Each of the 6 crystals that contain arsenic in the table was calculated with SG4 in VASP, and the columns give the maximum zone-centre phonon frequency without LO shift, minimum optical phonon frequency and shear modulus that came out.

| crystal | structure | max. phonon at Γ, no LO shift (cm⁻¹) | min. optical phonon at Γ (cm⁻¹) | shear modulus (GPa) |
|---|---|---|---|---|
| Al4GaAs3N2 | I-4m2 | 512.82 | 58.9 | 49.36 |
| Al4GaAs3P2 | I-4m2 | 428.53 | 69.7 | 41.60 |
| AlTlAsP | R3m | 412.08 | 45.8 | 30.90 |
| Al4GaSb2As3 | I-4m2 | 361.22 | 42.8 | 33.72 |
| Ga2In5As7 | R3m | 252.19 | 24.9 | 27.32 |
| InCdAsTe | R3m | 203.86 | 31.8 | 18.32 |

Sorted from the highest shear modulus to the lowest shear modulus, the list starts with Al4GaAs3N2 at 49.36 GPa and ends with InCdAsTe at 18.32 GPa. Crystals with a higher shear modulus tend to have a higher maximum zone-centre phonon frequency without LO shift as well, though this is not a strict rule. An example that breaks the trend is Al4GaSb2As3, which has a higher shear modulus than AlTlAsP (33.72 GPa and 30.90 GPa) but a maximum zone-centre phonon frequency without LO shift that is lower (361.22 cm⁻¹ and 412.08 cm⁻¹).